### Table of formation energy, effective electron mass, bulk modulus and Young's modulus for crystals that contain sulfur

This page collects formation energy, effective electron mass, bulk modulus and Young's modulus for 11 crystals that contain sulfur. All values come from PBEsol calculations in the unnamed plane-wave code.

| crystal | structure | formation energy (eV/atom) | electron mass (mₑ) | bulk modulus (GPa) | Young's modulus (GPa) |
|---|---|---|---|---|---|
| Mg3Zn2CdSe3S3 | P31m | −1.017 | 0.148 | 58.3 | 52 |
| Mg2InAgS4 | I-42m | −0.931 | 0.199 | 59.8 | 46 |
| Zn5Cd2S7 | R3m | −0.752 | 0.158 | 71.7 | 73 |
| Ni3SO6 | R3 | −0.723 | 3.490 | 170.5 | 194 |
| Zn3Cd2SeS4 | I-4m2 | −0.714 | 0.129 | 68.7 | 65 |
| Zn3CdSe2S2 | R3m | −0.693 | 0.114 | 66.5 | 69 |
| CdS | wurtzite | −0.646 | 0.119 | 61.3 | 48 |
| LiAgB2S4 | I-4 | −0.579 | 0.462 | 88.7 | 98 |
| Ga2GeS | I-42d | −0.309 | 0.056 | 62.0 | 88 |
| Ga2Cu2Te3S | C2 | −0.307 | 0.059 | 62.2 | 75 |
| InTlTeS4 | I-4 | −0.231 | 0.351 | 18.5 | 30 |

- The table shows a tendency for bulk modulus and Young's modulus to rise together.
- The tendency does not hold for Zn3Cd2SeS4 and Ga2GeS. With 68.7 GPa against 62.0 GPa, Zn3Cd2SeS4 has the higher bulk modulus, yet its Young's modulus (65 GPa) is lower than that of Ga2GeS (88 GPa).
- Of all crystals in the table, Ni3SO6 has the highest Young's modulus (194 GPa) and InTlTeS4 the lowest (30 GPa).